Band gap and mean nearest-neighbour distance in a set of crystals that contain oxygen

The table covers 8 crystals that contain oxygen. Its columns give the band gap and mean nearest-neighbour distance, computed with PBEsol in VASP.

| crystal | structure | band gap (eV) | mean nearest-neighbour distance (Å) |
|---|---|---|---|
| Li5ReO6 | C2/m | 2.17 | 1.957 |
| MgCdO2 | P4/mmm | 0.31 | 2.262 |
| BaCaZrNbO6 | Cm | 0.00 | 2.137 |
| Y2AlRuO6 | P4/mmm | 0.00 | 2.016 |
| Nb2SnO6 | P-3m1 | 1.04 | 2.055 |
| Bi4AsIO4 | C2/m | 0.00 | 2.446 |
| HfGeSn2O8 | P-4m2 | 2.82 | 1.840 |
| CdSi2GeO7 | C2 | 3.10 | 1.706 |

Bi4AsIO4 has the largest mean nearest-neighbour distance in the table, at 2.446 Å. CdSi2GeO7 has the smallest mean nearest-neighbour distance, at 1.706 Å. Compare the band gap with the mean nearest-neighbour distance. In most cases the crystal whose band gap is larger has the smaller mean nearest-neighbour distance. MgCdO2 and Y2AlRuO6 break the pattern. With 0.31 eV against 0.00 eV, MgCdO2 has the larger band gap. Its mean nearest-neighbour distance of 2.262 Å is larger than the 2.016 Å of Y2AlRuO6. With PBEsol, calculated band gaps tend to fall below measured values. Bear in mind that some of these crystals exist only on paper. Calculations of this kind cannot show which ones can be made.